**Effective electron mass and volume per atom of crystals of space group P4/mmm**

This table collects calculated effective electron mass and volume per atom for 9 crystals of space group P4/mmm, obtained with PBE in VASP. The mean atomic mass is not a result of the calculations but follows from the formula.

| crystal | electron mass (mₑ) | mean atomic mass (u) | volume per atom (Å³) |
|---|---|---|---|
| RbHf2AlO6 | 0.5 | 56.54 | 14.57 |
| LiTi2AlO6 | 0.4 | 22.57 | 11.12 |
| Rb2SnPbBr6 | 0.2 | 97.63 | 41.86 |
| LuYSc2O6 | 0.6 | 44.98 | 12.86 |
| KLiBr2 | 0.4 | 51.46 | 27.45 |
| Ba2ZrHfO6 | 0.5 | 64.04 | 15.02 |
| CsRbPb2Br6 | 0.2 | 111.22 | 43.16 |
| LiTlBr2 | 0.4 | 92.78 | 27.71 |
| ZrTiGe2O6 | 0.3 | 38.03 | 12.99 |

In general, the volume per atom is larger where the mean atomic mass is higher. The tendency does not hold for RbHf2AlO6 and KLiBr2. Although RbHf2AlO6 has a higher mean atomic mass, 56.54 u against 51.46 u, its volume per atom of 14.57 Å³ is smaller than the 27.45 Å³ of KLiBr2. PBE usually overestimates volumes slightly. As a result, it slightly underestimates densities. These results do not establish that every crystal listed can be synthesised. Some of the crystals are known only from calculations.